The table below lists the mean nearest-neighbour distance, transverse speed of sound, elastic constant C44 and elastic constant C12 of 11 crystals that contain ruthenium, calculated with PET-OMat-S in UPET 0.3.1.

```json
[
  {"crystal": "Al4CoNiRu2", "structure": "R-3m", "mean nearest-neighbour distance (Å)": 2.5246, "transverse speed of sound (km/s)": 3.9, "C44 (GPa)": 100.84, "C12 (GPa)": 114},
  {"crystal": "Ru3Ge", "structure": "Cu3Au type", "mean nearest-neighbour distance (Å)": 2.7173, "transverse speed of sound (km/s)": 1.5, "C44 (GPa)": 32.47, "C12 (GPa)": 222},
  {"crystal": "Pt3Ru", "structure": "Cu3Au type", "mean nearest-neighbour distance (Å)": 2.7780, "transverse speed of sound (km/s)": 2.1, "C44 (GPa)": 98.06, "C12 (GPa)": 194},
  {"crystal": "LiIn2Ru", "structure": "Heusler", "mean nearest-neighbour distance (Å)": 2.8260, "transverse speed of sound (km/s)": 2.1, "C44 (GPa)": 62.88, "C12 (GPa)": 79},
  {"crystal": "TaAlCoRu", "structure": "P4mm", "mean nearest-neighbour distance (Å)": 2.6145, "transverse speed of sound (km/s)": 2.8, "C44 (GPa)": 85.92, "C12 (GPa)": 165},
  {"crystal": "RhRu3", "structure": "P-6m2", "mean nearest-neighbour distance (Å)": 2.6484, "transverse speed of sound (km/s)": 3.6, "C44 (GPa)": 124.64, "C12 (GPa)": 170},
  {"crystal": "Al2NiRu", "structure": "P4/mmm", "mean nearest-neighbour distance (Å)": 2.5562, "transverse speed of sound (km/s)": 3.8, "C44 (GPa)": 104.68, "C12 (GPa)": 124},
  {"crystal": "BaRuO3", "structure": "cubic perovskite", "mean nearest-neighbour distance (Å)": 2.1928, "transverse speed of sound (km/s)": 3.1, "C44 (GPa)": 77.38, "C12 (GPa)": 110},
  {"crystal": "NiRu3Si8", "structure": "Pm-3m", "mean nearest-neighbour distance (Å)": 2.3979, "transverse speed of sound (km/s)": 3.0, "C44 (GPa)": 66.32, "C12 (GPa)": 137},
  {"crystal": "Nb8Ru", "structure": "I4/mmm", "mean nearest-neighbour distance (Å)": 2.8151, "transverse speed of sound (km/s)": 2.1, "C44 (GPa)": 24.50, "C12 (GPa)": 140},
  {"crystal": "CuRu3", "structure": "P-6m2", "mean nearest-neighbour distance (Å)": 2.6245, "transverse speed of sound (km/s)": 3.3, "C44 (GPa)": 95.22, "C12 (GPa)": 143}
]
```

Crystals with a higher transverse speed of sound tend to have a higher elastic constant C44 as well. Not all crystals follow this pattern. The transverse speed of sound is higher for BaRuO3 (3.1 km/s) than for Pt3Ru (2.1 km/s), whereas the elastic constant C44 of BaRuO3 (77.38 GPa) is lower than that of Pt3Ru (98.06 GPa).

A further exception is found for Al4CoNiRu2 and RhRu3. Although Al4CoNiRu2 has the higher transverse speed of sound (3.9 km/s against 3.6 km/s), its elastic constant C44 is lower than that of RhRu3 (100.84 GPa against 124.64 GPa). The transverse speed of sound is highest for Al4CoNiRu2 (3.9 km/s) and lowest for Ru3Ge (1.5 km/s). Averaged over the 3 crystals that contain nickel, the transverse speed of sound is 3.6 km/s, and over the others 2.6 km/s.